The table lists the densities of 9 crystals of space group R3m, which we calculate with LDA in SIESTA. The mean atomic mass does not come from the calculations. It follows from the formula.

```
crystal     density (g/cm³)  mean atomic mass (u)
Ta2Co9Mo              12.31                  82.4
ScGaIn2N4              7.38                  50.0
NiAgAsCl               6.87                  69.2
ScGe3BiTe6             6.60                 112.5
InTlP2                 6.08                  95.3
ZnCdTeSe               5.74                  96.1
GeSn9                  5.72                 114.1
BeSiAs2                4.19                  46.7
NaHS                   2.00                  18.7
```

Ta2Co9Mo gives the highest density, 12.31 g/cm³. At the other end, NaHS gives 2.00 g/cm³. The density does not follow the mean atomic mass in any clear way across these crystals.